Values of formation energy and net spin moment per atom outside the frozen 4f shells were computed with PBE in VASP 6.6.1 for 10 crystals of space group I4/mcm that contain silicon. They are listed below. The mean atomic mass given in the table is obtained from the formula, not from the calculations.

\begin{tabular}{lrrr}
\hline
crystal & formation energy (eV/atom) & mean atomic mass (u) & net moment per atom, without frozen 4f (μB) \\
\hline
Tb5Fe2Si & -0.19 & 117 & 0.0 \\
TmCo9Si4 & -0.48 & 58 & 0.4 \\
ErCo9Si4 & -0.48 & 58 & 0.4 \\
TbCo9Si4 & -0.49 & 57 & 0.4 \\
SmMn4Cu5Si4 & -0.25 & 57 & 0.6 \\
TbNi9Si4 & -0.59 & 57 & 0.0 \\
HoFe4Ni5Si4 & -0.52 & 57 & 0.5 \\
HoNiSi4 & -0.33 & 56 & 0.0 \\
PrCo9Si4 & -0.47 & 56 & 0.4 \\
NdMn9Si4 & -0.37 & 54 & 0.5 \\
\hline
\end{tabular}

No clear relation between the formation energy and the mean atomic mass can be seen in this table. Tb5Fe2Si has the highest formation energy (−0.19 eV/atom) and TbNi9Si4 the lowest (−0.59 eV/atom).